Crystals of space group Fmm2 that contain germanium: calculated density and volume per atom

The table below collects the calculated density and volume per atom of 13 crystals of space group Fmm2 that contain germanium, obtained with PBEsol in GPAW 26.7.0. The mean atomic mass is given by the chemical formula alone and was not calculated.

```
crystal	mean atomic mass (u)	density (g/cm³)	volume per atom (Å³)
TaNbW6Si6Ge2	105.7	11.71	14.984
Ga4GeSb2Te	90.3	5.45	27.519
W3Si4Ge2	89.9	10.73	13.919
SiGe2Sn	73.0	4.61	26.276
W3Si5Ge	85.0	10.32	13.667
SiGe5Sn2	78.6	5.17	25.220
Ta3Si4Ge2	88.9	9.88	14.944
Ti2V2SiGe3	55.4	6.31	14.587
Ag2GePbS4	78.0	5.57	23.243
SiGe2Sn2Pb3	129.0	6.80	31.519
SrCuGe3	73.8	6.25	19.614
BaCuGe3	83.8	6.73	20.669
Cs4Ge3S3	84.6	3.97	35.377
```

Of the crystals listed, Cs4Ge3S3 has the largest volume per atom, 35.377 Å³, and W3Si5Ge the smallest, 13.667 Å³. Crystals with a higher density mostly have a smaller volume per atom. Against this tendency, SiGe2Sn2Pb3 has a higher density than Ag2GePbS4 (6.80 g/cm³ against 5.57 g/cm³) but a larger volume per atom (31.519 Å³ against 23.243 Å³). Density is mean atomic mass over volume per atom, so SiGe2Sn2Pb3, with heavier atoms on average (129.0 u against 78.0 u), is denser than Ag2GePbS4 even though each of its atoms occupies more space.